Crystals that contain selenium: volume per atom and density

Listed below are 15 crystals that contain selenium with their volume per atom and density, as obtained from MACE-MPA-0+D3(BJ) calculations in MACE. The column for the mean atomic mass is derived from the chemical formula of each crystal.

| crystal | mean atomic mass (u) | volume per atom (Å³) | density (g/cm³) |
|---|---|---|---|
| Na2SeO3 (P321) | 28.8 | 14.15 | 3.38 |
| W4SeS7 (P3m1) | 86.6 | 18.20 | 7.90 |
| WSeS (P-6m2) | 98.3 | 19.44 | 8.40 |
| LiHf2CuSe5 (Cmcm) | 91.4 | 21.02 | 7.22 |
| PtSnSe2S2 (P3m1) | 89.3 | 22.25 | 6.66 |
| ZnAl4As4Se (R3m) | 55.2 | 22.73 | 4.03 |
| ScAlSe3 (P3m1) | 61.8 | 24.08 | 4.26 |
| ZnHgSeS (P3m1) | 94.3 | 24.34 | 6.43 |
| GaSe (P6_3/mmc) | 74.3 | 24.83 | 4.97 |
| MgCdSe2 (P-4m2) | 73.7 | 27.42 | 4.46 |
| Ga3In9TeSe9S2 (P31m) | 89.4 | 28.59 | 5.19 |
| ZnCdTeSe (P3m1) | 96.1 | 28.62 | 5.57 |
| CdSe (wurtzite) | 95.7 | 28.96 | 5.49 |
| Bi3SbTe5Se (Cm) | 146.6 | 32.64 | 7.46 |
| Ba2TeSe (P4/mmm) | 120.3 | 39.35 | 5.08 |

The mean atomic mass and the density largely increase together: the higher the density, the higher the mean atomic mass in most cases. An exception to this tendency is W4SeS7: its density is higher than that of Ba2TeSe (7.90 g/cm³ against 5.08 g/cm³), yet its mean atomic mass is lower (86.6 u against 120.3 u). The lower density of Ba2TeSe compared with W4SeS7 is explained by its volume per atom, 39.35 Å³ against 18.20 Å³, which outweighs its heavier atoms. The 5 crystals that contain sulfur have a mean density of 6.92 g/cm³, the remaining ones a mean of 5.19 g/cm³.